# Calculated mean nearest-neighbour distance and density of crystals that contain gallium

The following table gives the mean nearest-neighbour distance and density of 12 crystals that contain gallium. Every value in it was calculated with PET-OMat-S+D3(BJ) in UPET 0.3.1.

| crystal | structure | mean nearest-neighbour distance (Å) | density (g/cm³) |
|---|---|---|---|
| YGaIn2O6 | R3 | 2.0728 | 6.44 |
| Sr2GaSbO6 | Fm-3m | 2.1451 | 6.17 |
| GaInTeSe | Pm | 2.5911 | 5.49 |
| AlGaO3 | R3c | 1.8887 | 5.21 |
| AlGaCu2Se4 | I-4 | 2.4032 | 5.21 |
| GaInAsP | P3m1 | 2.4367 | 4.97 |
| Ga8Se7S | Cm | 2.4397 | 4.92 |
| GaAlSb2 | P-4m2 | 2.6598 | 4.87 |
| Ga2SeS | P-3m1 | 2.4116 | 4.52 |
| GaInS2 | R3m | 2.4458 | 4.36 |
| AlGa3AsP3 | R3m | 2.3677 | 4.03 |
| Li3GaN2 | I4_1/amd | 1.8971 | 3.00 |

In this set, the mean nearest-neighbour distance and the density appear to vary independently of each other.